# Values of outward shift of the neighbours and defect formation energy in point defects in crystals that contain tin

The table below lists the outward shift of the neighbours and defect formation energy of 11 point defects in crystals that contain tin, all calculated with MACE-MPA-0 in MACE 0.3.16.

```
crystal        crystal structure                                                                        defect  mean outward shift of neighbours (Å)  defect formation energy (eV)
Hf4Si2GeSnO16              P-4m2                                     O vacancy (site 2 of 4), cell of 23 atoms                                 −0.45                         3.667
Si7Sn                         Cm                                                  Sn vacancy, cell of 31 atoms                                 −0.37                         2.710
GeSnO4                      Cmmm                                           Ge-on-Sn antisite, cell of 24 atoms                                 −0.10                         0.247
Si4Ge7Sn                    P3m1                             Si-on-Ge antisite (site 4 of 7), cell of 48 atoms                                 −0.05                         0.072
Cu2HgSnS4                  I-42m                                            S-on-Sn antisite, cell of 32 atoms                                 −0.04                         2.521
Mg14HfSn                    Amm2                                    Mg vacancy (site 5 of 7), cell of 31 atoms                                 −0.02                         0.889
CaSn2Pb                     P2/m                                    Sn vacancy (site 1 of 4), cell of 23 atoms                                 −0.02                         0.670
InCuSnO4                    Imma                                           In-on-Cu antisite, cell of 28 atoms                                  0.10                        −1.568
Si2GeSn                    P-4m2  Sn-on-Si antisite, +2.4% biaxial strain in the (001) plane, cell of 32 atoms                                  0.18                         0.112
SiSnC                       P3m1                             Sn-on-Si antisite (3-fold site), cell of 24 atoms                                  0.20                         0.683
Si4GeSnC4                    R3m                              Ge-on-C antisite (site 3 of 4), cell of 30 atoms                                  0.45                         3.024
```

The O vacancy in Hf4Si2GeSnO16 has the highest defect formation energy in the table, at 3.667 eV, and the In-on-Cu antisite in InCuSnO4 has the lowest defect formation energy, at −1.568 eV. The defect formation energy and the outward shift of the neighbours vary largely independently of each other across the table.